**A table of minimum optical phonon frequency and density for elemental crystals**

For 6 elemental crystals, the following table gives the minimum optical phonon frequency and density as calculated with PBE+D3 in CP2K.

| crystal | structure | min. optical phonon at Γ (cm⁻¹) | density (g/cm³) |
|---|---|---|---|
| Au | hcp | 33.56 | 19.03 |
| In | Cmce | 48.29 | 6.41 |
| Te | P3_121 | 78.74 | 6.35 |
| Te | P3_221 | 79.81 | 6.34 |
| Sb | R-3m | 103.06 | 6.43 |
| S | P3_121 | 111.95 | 2.06 |

No crystal here goes above the density of Au, which is 19.03 g/cm³, or below that of S, which is 2.06 g/cm³. On the whole, crystals with a higher minimum optical phonon frequency have a lower density, though not every pair follows this. Not every crystal fits, though. Sb has a higher minimum optical phonon frequency than Te (P3_121) (103.06 cm⁻¹ against 78.74 cm⁻¹), yet a higher density (6.43 g/cm³ against 6.35 g/cm³).